The table below lists the maximum atomic spin moment, change in volume per atom and gap between filled and empty levels of 6 point defects in crystals that contain gallium, all calculated at the PBEsol level with VASP 6.6.1.

```
crystal    crystal structure                      defect  max. spin moment of an atom (μB)  change in volume (%)  gap between filled and empty levels (eV)
AlGaO3                   R-3                     16.7% N                             0.514                 2.299                                     0.289
ScAlGa2N4              P-42m                     6.25% C                             0.349                 0.761                                     0.863
Al5GaN6                 P31m                     5.56% C                             0.266                 0.988                                     0.000
ScGa2InO6              P-3m1  Cd-doped, cell of 30 atoms                             0.208                 3.125                                     0.054
Li2AlGaO4               C2/m  Zn-doped, cell of 32 atoms                             0.133                 0.263                                     0.000
Al2GaInN4              P-42m  Pb-doped, cell of 32 atoms                             0.121                 3.505                                     0.000
```

The gap between filled and empty levels and the maximum atomic spin moment broadly rise together: where the one is larger, the other is usually larger as well. Compare ScAlGa2N4 with 6.25% C with AlGaO3 with 16.7% N. With 0.863 eV against 0.289 eV, ScAlGa2N4 with 6.25% C has a larger gap between filled and empty levels, yet its maximum atomic spin moment of 0.349 μB is smaller than the 0.514 μB of AlGaO3 with 16.7% N.